SevenNet calculations with SevenNet-0 supplied the surface energy and mean nearest-neighbour distance of the 17 films with (11-20) faces that contain oxygen tabulated below.

```
crystal           crystal structure    film  surface energy (J/m²)  mean nearest-neighbour distance (Å)
Sr2SO(11-20)                   R-3m   7.8 Å                   0.58                                 2.51
CdO(11-20)                 wurtzite   5.5 Å                   0.66                                 2.15
Nb2CO(11-20)                  P-6m2   7.5 Å                   1.63                                 2.15
Mg2ZnCdO4(11-20)               R-3m   7.7 Å                   1.54                                 2.10
HgSnCO(11-20)                   R3m   7.2 Å                   0.59                                 2.06
ZnCdO2(11-20)                  P3m1  16.8 Å                   0.53                                 2.03
Ti2O(11-20)               CdI2 type   4.4 Å                   1.56                                 2.02
LiTaO2(11-20)              P6_3/mmc   5.8 Å                   1.49                                 2.01
ZnCoSO(11-20)                  P3m1   3.4 Å                   0.32                                 1.98
YAlO3(11-20)                   R-3c   8.0 Å                   1.20                                 1.95
MgScGaO4(11-20)                 R3m   6.6 Å                   1.13                                 1.94
LiGaO2(11-20)                  R-3m   4.4 Å                   1.46                                 1.91
YCuO2(11-20)                   R-3m   7.0 Å                   0.88                                 1.90
TiZnO3(11-20)                   R-3   5.1 Å                   0.84                                 1.90
Al2O3(11-20)                   R-3c   9.6 Å                   1.77                                 1.84
NiAs2O6(11-20)                P-31m   4.9 Å                   0.88                                 1.80
MgSiO3(11-20)                   R-3   7.1 Å                   1.26                                 1.78
```

Of the crystals listed, Sr2SO(11-20) has the largest mean nearest-neighbour distance, 2.51 Å, and MgSiO3(11-20) the smallest, 1.78 Å. Across these crystals, surface energies and mean nearest-neighbour distances vary without evident connection.